Tabulated change in volume per atom and distance to the site's neighbours for point defects in crystals that contain nitrogen

Collected below are the change in volume per atom and distance to the site's neighbours of 13 point defects in crystals that contain nitrogen, obtained from r2SCAN calculations carried out with GPAW 26.7.0.

| crystal | crystal structure | defect | change in volume (%) | mean distance to neighbours (Å) |
|---|---|---|---|---|
| WN | WC type | 25% La | 18.9 | 2.45 |
| TaNb5N6 | R32 | 20% Bi | 7.1 | 2.46 |
| Ti4AlN3 | P6_3/mmc | 16.7% S | 6.2 | 2.46 |
| TiN | rock salt | P-doped, cell of 32 atoms | 3.9 | 2.30 |
| ZrTi5N6 | P-3m1 | 16.7% B | 3.4 | 2.26 |
| Y2Sc3N5 | Immm | 20% C | 2.4 | 2.38 |
| TaMoN2 | P6_3/mmc | 25% O | 1.9 | 2.33 |
| Si3Ge3N8 | Pm | Sb-doped, cell of 28 atoms | 1.8 | 2.02 |
| Sc5Al2N7 | C2/m | 14.3% C | 1.7 | 2.23 |
| HfTi4VN6 | P3m1 | 16.7% O | 1.2 | 2.22 |
| Al2InN3 | P3m1 | Hg-doped, cell of 48 atoms | 0.1 | 2.21 |
| TaNb3V2N6 | P3m1 | 16.7% W | −0.5 | 2.16 |
| Zr2HfTiN4 | P4/mmm | 25% W | −2.3 | 2.23 |

The largest change in volume per atom in the table, 18.9 %, belongs to WN with 25% La, whereas Zr2HfTiN4 with 25% W has the smallest, −2.3 %. Where the distance to the site's neighbours is larger, the change in volume per atom is usually larger too. A comparison of Zr2HfTiN4 with 25% W with Sb-doped Si3Ge3N8 runs the other way. With 2.23 Å against 2.02 Å, the distance to the site's neighbours of Zr2HfTiN4 with 25% W is larger, while its change in volume per atom, −2.3 % against 1.8 %, is smaller.